# Comparison of mean nearest-neighbour distance and formation energy across crystals that contain aluminium

For 13 crystals that contain aluminium, the mean nearest-neighbour distance and formation energy were calculated with SevenNet-0 in SevenNet. The results follow. Unlike the other columns, the mean atomic mass requires no calculation, only the formula.

| crystal | mean nearest-neighbour distance (Å) | mean atomic mass (u) | formation energy (eV/atom) |
|---|---|---|---|
| ScAlGaInO6 (R3) | 1.9842 | 35.25 | −2.46 |
| YSc4AlGaN7 (Cm) | 2.1484 | 33.11 | −1.49 |
| AlGaS3 (C2/m) | 2.3205 | 38.58 | −0.84 |
| Al2Ga3BN6 (Cm) | 1.8076 | 29.83 | −0.79 |
| Al4Ni3Pd (P4/mmm) | 2.5232 | 48.80 | −0.74 |
| Al2Ga4PN5 (P3m1) | 1.9802 | 36.16 | −0.64 |
| Al2GaAsP2 (Imm2) | 2.3983 | 43.43 | −0.54 |
| MnAl2Co (P4/mmm) | 2.5094 | 41.96 | −0.48 |
| AlGaIn2As4 (Cm) | 2.5343 | 78.25 | −0.31 |
| AlBSbN (R3m) | 1.7798 | 43.39 | −0.25 |
| AlSb (zinc blende) | 2.6981 | 74.37 | −0.19 |
| AlSb (Pa-3) | 2.6732 | 74.37 | −0.07 |
| Mn2AlSb (P2_1) | 2.5621 | 64.65 | −0.05 |

At the two ends of the range in formation energy stand Mn2AlSb, with −0.05 eV/atom, and ScAlGaInO6, with −2.46 eV/atom. Crystals with a higher mean atomic mass tend to have a higher formation energy as well.

An exception is Al4Ni3Pd. With a higher mean atomic mass than MnAl2Co (48.80 u and 41.96 u), it has the lower formation energy (−0.74 eV/atom and −0.48 eV/atom). Likewise, the mean atomic mass of AlGaIn2As4 is higher than that of Mn2AlSb (78.25 u against 64.65 u), but its formation energy, at −0.31 eV/atom, is lower than that of Mn2AlSb (−0.05 eV/atom).